## Crystals of space group R3m: mean nearest-neighbour distance and minimum direct gap

The table lists mean nearest-neighbour distance and minimum direct gap for 10 crystals of space group R3m, calculated with PBE+D3(BJ) in Quantum ESPRESSO 7.5.

| crystal | mean nearest-neighbour distance (Å) | minimum direct gap (eV) |
|---|---|---|
| Bi2Sb2Te3Se3 | 2.982 | 0.2 |
| InBSbP | 2.189 | 0.7 |
| ZnSnSe2 | 2.563 | 0.7 |
| GaInTeSe | 2.645 | 0.3 |
| AlBSbP | 2.144 | 1.5 |
| InBi2SbS6 | 2.703 | 0.6 |
| GaBSbP | 2.136 | 1.2 |
| BiSb3Te4Se2 | 2.985 | 0.2 |
| ZnAl2S4 | 2.291 | 0.9 |
| BiSbTeSe2 | 2.907 | 0.3 |

The largest mean nearest-neighbour distance in the table belongs to BiSb3Te4Se2 (2.985 Å), the smallest to GaBSbP (2.136 Å). Crystals with a larger mean nearest-neighbour distance mostly have a smaller minimum direct gap. AlBSbP and GaBSbP deviate from this tendency. AlBSbP has the larger mean nearest-neighbour distance of the two (2.144 Å against 2.136 Å), yet its minimum direct gap is larger than that of GaBSbP (1.5 eV against 1.2 eV). Series with one element varied down a group: AlBSbP 2.144 Å, GaBSbP 2.136 Å, InBSbP 2.189 Å. The mean nearest-neighbour distance is not monotonic in this series.